Using LDA in Quantum ESPRESSO, we calculated the ionisation energy and electron affinity of 12 films with (111) faces, which the table below summarizes.

| crystal | crystal structure | film | ionisation energy (eV) | electron affinity (eV) |
|---|---|---|---|---|
| K2S(111) | antifluorite | 16.6 Å | 3.501 | 1.311 |
| C(111) | diamond | 10.3 Å, H-capped | 3.863 | 1.042 |
| Na2Te(111) | antifluorite | 16.4 Å | 4.310 | 2.210 |
| Ge(111) | diamond | 13.0 Å, H-capped | 4.504 | 4.167 |
| Cu2O(111) | Pn-3m | 7.2 Å | 5.154 | 4.470 |
| Ag6SO2(111) | – | 8 Å, S at the surface | 5.612 | 4.599 |
| Ag2O(111) | Pn-3m | 5.4 Å | 5.649 | 4.891 |
| Cs2GeCl6(111) | – | 11 Å, Cs at the surface | 6.707 | 4.610 |
| CsCuGeCl6(111) | – | 11 Å, Cu at the surface | 6.934 | 6.858 |
| CsAgGeCl6(111) | – | 11 Å, Ag at the surface | 7.406 | 5.999 |
| CsLiGeCl6(111) | – | 11 Å, Li at the surface | 7.830 | 6.072 |
| CaF2(111) | fluorite | 9.2 Å | 8.416 | 1.538 |

The electron affinity mostly increases together with the ionisation energy. Compared with Ag2O(111), CaF2(111) has a higher ionisation energy (8.416 eV against 5.649 eV) but a smaller electron affinity (1.538 eV against 4.891 eV), contrary to the trend.